## Calculated surface energy and mean nearest-neighbour distance for films with (001) faces

We calculated surface energy and mean nearest-neighbour distance for 14 films with (001) faces. The method was CHGNet 0.3.0 and the program was the chgnet package. The results are collected in the table below.

```
crystal       crystal structure    film  surface energy (J/m²)  mean nearest-neighbour distance (Å)
SiO2(001)                rutile   5.4 Å                   0.32                                 1.69
BaPtSi(001)               P2_13   9.9 Å                   0.48                                 2.64
FeSb2(001)                 Pnnm   4.7 Å                   0.55                                 2.46
Al12Mo(001)                Im-3  11.3 Å                   0.60                                 2.70
VO2(001)                 rutile   5.7 Å                   0.65                                 1.83
TiO2(001)                  Pnma  18.0 Å                   0.69                                 1.86
Ti2Pd3(001)                Cmcm   9.1 Å                   0.88                                 2.63
ZrHfO4(001)              P2_1/c  10.7 Å                   1.00                                 2.02
Cu(001)                     fcc   3.6 Å                   1.12                                 2.52
HfSi(001)                  Pnma  10.4 Å                   1.37                                 2.55
Hf2TiN3(001)               Immm   4.7 Å                   1.45                                 2.14
FeNi(001)                  Cccm   6.2 Å                   1.63                                 2.47
Rh(001)                     fcc  13.2 Å                   1.78                                 2.69
CrB(001)                   Cmcm  15.9 Å                   2.23                                 1.96
```

- We find no clear trend connecting surface energy and mean nearest-neighbour distance for these crystals.
- For the surface energy, the two ends of the range are CrB(001) and SiO2(001). CrB(001) sits at the top with 2.23 J/m², and SiO2(001) sits at the bottom with 0.32 J/m².
- For the surface energy, a mean of 0.67 J/m² holds for the 4 crystals that contain oxygen, and a mean of 1.21 J/m² for the others.